# Maximum atomic spin moment and mean nearest-neighbour distance of crystals that contain caesium

The table below lists maximum atomic spin moment and mean nearest-neighbour distance for 16 crystals that contain caesium, calculated with PBE in VASP.

\begin{tabular}{lrr}
\hline
crystal & max. spin moment of an atom (μB) & mean nearest-neighbour distance (Å) \\
\hline
Cs2VTlF6 (Fm-3m) & 1.85 & 2.3178 \\
Cs6Cr2O5 (Cm) & 1.95 & 2.3943 \\
CsYV2O6 (P4/mmm) & 0.99 & 2.0878 \\
CsRbVF6 (F-43m) & 0.97 & 2.1652 \\
Cs2MnTlF6 (Fm-3m) & 3.71 & 2.3117 \\
Cs2MnPtI6 (P-3m1) & 4.29 & 3.1199 \\
Cs2NaCrF6 (Fm-3m) & 2.81 & 2.2416 \\
Cs2MnCoI6 (P-3m1) & 4.25 & 3.0887 \\
CsNi2Se2 (I4/mmm) & 0.47 & 2.6482 \\
Cs2IrI3Cl3 (R3m) & 0.57 & 2.8074 \\
Cs2LiMoF6 (Fm-3m) & 2.53 & 2.3168 \\
CsCuBr3 (P6\_3/mmc) & 0.45 & 2.8584 \\
Cs2ReCl6 (Fm-3m) & 2.34 & 2.6866 \\
Cs2RhI3Cl3 (R3m) & 0.41 & 2.8002 \\
CsNdTi2O6 (P4/mmm) & 2.85 & 2.1379 \\
CsTiBr3 (P6\_3/mmc) & 1.15 & 2.9139 \\
\hline
\end{tabular}

Cs2MnPtI6 has the largest maximum atomic spin moment, 4.29 μB, and Cs2RhI3Cl3 the smallest, 0.41 μB. Mean nearest-neighbour distance does not follow maximum atomic spin moment in any clear way across this table. Of the crystals, 3 contain manganese. Their maximum atomic spin moment averages 4.08 μB, against 1.49 μB for the remainder.